### Band gap and electron affinity of films that contain tin

This table gives calculated values of the band gap and electron affinity for 11 films that contain tin. All calculations were carried out with r2SCAN+rVV10 in the unnamed plane-wave code.

```
crystal            crystal structure             film  band gap (eV)  electron affinity (eV)
SnPbSeS(11-20)                   R3m            6.4 Å            0.4                    3.93
SnPb2Se3(11-20)                P-3m1            8.5 Å            1.0                    3.48
Si2Sn(11-20)                    P3m1  6.2 Å, H-capped            1.7                    3.24
HfSnO4(010)                     Cmmm           13.8 Å            2.4                    5.22
Sn3PbO8(010)                    Cmmm           10.4 Å            0.6                    6.84
Ca2SnO4(100)                    Pbam           14.3 Å            2.1                    3.71
CaSnO3(11-20)                    R-3           11.0 Å            2.9                    3.68
SnPb2Te2Se(10-10)              P-3m1           15.7 Å            0.6                    3.85
Ba4CdHgSn2(10-10)               R-3m            3.5 Å            0.2                    2.35
BeCdSn2P4(100)                   I-4           14.2 Å            0.2                    4.73
ZnSnAsP(010)                      Cc           12.2 Å            0.7                    4.49
```

The 4 crystals that contain oxygen have a mean band gap of 2.0 eV, compared with 0.7 eV for the others. The electron affinity and the band gap do not appear to be related in any clear way for these crystals.